### Volume per atom and lattice parameter c of crystals of the NiAs type from calculation

Listed below are 9 crystals of the NiAs type, each with its volume per atom and lattice parameter c as calculated with PBEsol in VASP 6.6.1.

| crystal | volume per atom (Å³) | c (Å) |
|---|---|---|
| LaTe | 33.3 | 8.0256 |
| ThBi | 33.9 | 7.8790 |
| ZrSi | 20.1 | 6.8072 |
| ZrGe | 20.8 | 6.7907 |
| GdN | 15.2 | 6.0005 |
| AgSb | 22.9 | 5.5195 |
| FeO | 9.3 | 5.4041 |
| ZrC | 12.7 | 5.2048 |
| NiP | 12.1 | 4.8135 |

Where the lattice parameter c is larger, the volume per atom is usually larger too. For ZrSi, the lattice parameter c of 6.8072 Å exceeds the 5.5195 Å of AgSb, yet its volume per atom is smaller, 20.1 Å³ against 22.9 Å³, contrary to the trend.

With 33.9 Å³, ThBi has the largest volume per atom in the table, and FeO has the smallest, at 9.3 Å³. In the series ZrC 12.7 Å³, ZrSi 20.1 Å³, ZrGe 20.8 Å³, the volume per atom increases steadily from one member to the next.